# A survey of density of states near the Fermi level and Fermi velocity in crystals of the CdI2 type

The table summarizes r2SCAN results from the unnamed code for the density of states near the Fermi level and Fermi velocity of 16 crystals of the CdI2 type. Only the mean atomic mass is not computed here. It is fixed by the formula of each crystal.

| crystal | mean atomic mass (u) | DOS within 0.2 eV of the Fermi level (states/eV per atom) | mean Fermi velocity (×10⁵ m/s) |
|---|---|---|---|
| Ta2Nb | 151.6 | 1.25 | 4.0 |
| Ti2N | 36.6 | 0.96 | 2.3 |
| Co2W | 100.6 | 0.79 | 3.4 |
| Ta2B | 124.2 | 0.69 | 4.1 |
| Cu2Ir | 106.4 | 0.68 | 4.3 |
| VTe2 | 102.0 | 0.65 | 2.2 |
| PtBi2 | 204.3 | 0.57 | 8.7 |
| Nb2Si | 71.3 | 0.48 | 5.6 |
| Al2Co | 37.6 | 0.45 | 5.4 |
| W2Mo | 154.5 | 0.44 | 8.3 |
| CuSn2 | 100.3 | 0.41 | 11.5 |
| In2Au | 142.2 | 0.36 | 11.5 |
| Ta2Si | 130.0 | 0.36 | 4.9 |
| Cu2Pt | 107.4 | 0.34 | 8.8 |
| Al2Pt | 83.0 | 0.32 | 7.6 |
| LiAu2 | 133.6 | 0.24 | 12.7 |

There is a general trend for the density of states near the Fermi level to be lower where the Fermi velocity is higher. PtBi2 does not fit this tendency: its Fermi velocity is higher than that of Ta2Si (8.7 ×10⁵ m/s against 4.9 ×10⁵ m/s), yet its density of states near the Fermi level is higher (0.57 states/eV per atom against 0.36 states/eV per atom). We see a further exception when comparing CuSn2 with Al2Pt. The Fermi velocity is higher for CuSn2 than for Al2Pt (11.5 ×10⁵ m/s and 7.6 ×10⁵ m/s), whereas the density of states near the Fermi level of CuSn2, 0.41 states/eV per atom, is higher than the 0.32 states/eV per atom of Al2Pt. Taken as a group, the 3 crystals that contain tantalum show a mean density of states near the Fermi level of 0.77 states/eV per atom. For the remaining crystals the mean is 0.51 states/eV per atom.